This file covers 10 crystals of space group I4/mmm. Their volume per atom and density are results of calculations with PBE in VASP, not measured values. Mean atomic masses are included for reference. They follow from the formula of each crystal.

```
crystal    volume per atom (Å³)  mean atomic mass (u)  density (g/cm³)
Sr3Be                     39.38                 67.97             2.87
Sr3Nb                     37.23                 88.94             3.97
La3N2                     29.00                 88.95             5.09
BeSe3                     26.50                 61.48             3.85
Sc2As3Se3                 22.03                 68.95             5.20
Ti4Se                     19.44                 54.09             4.62
TiGe4                     19.20                 67.68             5.85
Ta2Ru                     16.74                154.32            15.31
Pt2As                     16.20                155.03            15.89
Ni2HgP2                   14.74                 75.98             8.56
```

The volume per atom and the density broadly move in opposite directions: where the volume per atom is larger, the density is usually lower. One case that departs from this is Sr3Nb, whose volume per atom of 37.23 Å³ exceeds the 26.50 Å³ of BeSe3, while its density of 3.97 g/cm³ is higher than the 3.85 g/cm³ of BeSe3. Of the crystals listed, Sr3Be has the largest volume per atom (39.38 Å³) and Ni2HgP2 the smallest (14.74 Å³).